For 16 crystals that contain gold, the Young's modulus, bulk modulus and density were calculated with SevenNet-l3i5 using SevenNet, and the results are collected in the following table. Calculations of this kind do not show whether all of these crystals can be made, and some of them exist only on paper.

```
crystal     structure  Young's modulus (GPa)  bulk modulus (GPa)  density (g/cm³)
AuPt           P4/mmm                  111.3                 194           19.444
AlGaAu2O4       P-3m1                  155.1                 168            9.564
Au3Pd5         I4/mmm                  119.3                 157           14.229
Ag2Au7          P-31m                   41.0                 124           16.266
YCu4Au          F-43m                  103.8                 122            9.888
Mn3Zn2Au        P-3m1                   73.5                 110            9.278
Ag2Au6Sn         Imm2                   16.5                 103           14.903
Al7GaAu4        P-43m                   50.9                  96            7.740
Mg4AgAu3        Im-3m                   29.2                  78            9.090
CuAuSn2          Pnnm                   48.7                  75            9.552
LaAlAu       P6_3/mmc                   52.8                  61            8.094
Cd2NiAuPb2       F222                   31.5                  57           10.916
Ga2CuAuSe4        I-4                   45.2                  57            6.163
In3AuAs3P        Amm2                   52.2                  50            5.989
LiMg2Au          R-3m                   29.8                  43            5.609
Li4Mg2GaAu        R3m                   30.1                  39            4.101
```

The density and the bulk modulus tend to rise together: most crystals with a higher density also have a higher bulk modulus. Not every pair follows this rule. With 10.916 g/cm³ against 7.740 g/cm³, Cd2NiAuPb2 has a higher density than Al7GaAu4, but its bulk modulus is lower: 57 GPa compared with 96 GPa. The same kind of departure appears when Ag2Au6Sn is compared with AlGaAu2O4. At 14.903 g/cm³, the density of Ag2Au6Sn is higher than that of AlGaAu2O4, which is 9.564 g/cm³, but the bulk modulus of Ag2Au6Sn, at 103 GPa, is lower than the value of 168 GPa for AlGaAu2O4. Although AlGaAu2O4 and CuAuSn2 are almost equal in density, at 9.564 g/cm³ and 9.552 g/cm³, their bulk modulus differs markedly: 168 GPa against 75 GPa. In this set, AuPt stands at the top in density, with 19.444 g/cm³, and Li4Mg2GaAu at the bottom, with 4.101 g/cm³.